# Density of states near the Fermi level and density of crystals that contain germanium

This page lists the density of states near the Fermi level and density of 10 crystals that contain germanium. I calculated all values with MS-B86bl in VASP.

| crystal | structure | DOS within 0.2 eV of the Fermi level (states/eV per atom) | density (g/cm³) |
|---|---|---|---|
| TaGe | Cmcm | 0.57 | 12.754 |
| YGe | Cmcm | 0.48 | 5.902 |
| TaNiGe | P6_3mc | 0.47 | 12.168 |
| TiGe | Cmcm | 0.45 | 6.232 |
| GeBi2Te2Se2 | R-3m | 0.42 | 7.675 |
| PtGe2 | Pnnm | 0.35 | 10.789 |
| HfGe | Cmcm | 0.30 | 11.641 |
| ZrNiGe | P6_3mc | 0.26 | 7.814 |
| HfNiGe | P6_3mc | 0.24 | 11.195 |
| Zn2Ge | antifluorite | 0.21 | 6.297 |

Density ranges from 5.902 g/cm³ for YGe up to 12.754 g/cm³ for TaGe. I looked for a link between density of states near the Fermi level and density here and did not find a clear one.